## Table: lattice parameter c and volume per atom of crystals of space group P4/mmm that contain nitrogen

The table lists lattice parameter c and volume per atom for 7 crystals of space group P4/mmm that contain nitrogen, calculated with AM05 in Quantum ESPRESSO 7.5.

| crystal | c (Å) | volume per atom (Å³) |
|---|---|---|
| YGaN2 | 4.6101 | 12.46 |
| ZrMoCN | 4.5314 | 10.99 |
| YInN2 | 4.7734 | 13.58 |
| ZrHfCN | 4.5801 | 12.01 |
| YAlN2 | 4.5573 | 11.97 |
| ZrNbCN | 4.5313 | 11.41 |
| TiTaN2 | 4.2825 | 9.92 |

- As a rule, though not without exceptions, a crystal with a larger lattice parameter c also has a larger volume per atom.
- The comparison between ZrMoCN and ZrNbCN breaks the pattern. The lattice parameter c is 4.5314 Å for ZrMoCN and 4.5313 Å for ZrNbCN, but the volume per atom of ZrMoCN, 10.99 Å³, is smaller than the 11.41 Å³ found for ZrNbCN.
- Averaged over the 3 crystals that contain yttrium, the lattice parameter c is 4.6469 Å, against 4.4813 Å for the remaining ones.
- YInN2 has the largest lattice parameter c (4.7734 Å), TiTaN2 the smallest (4.2825 Å).
- The lattice parameter c grows steadily down the group: YAlN2 4.5573 Å, YGaN2 4.6101 Å, YInN2 4.7734 Å.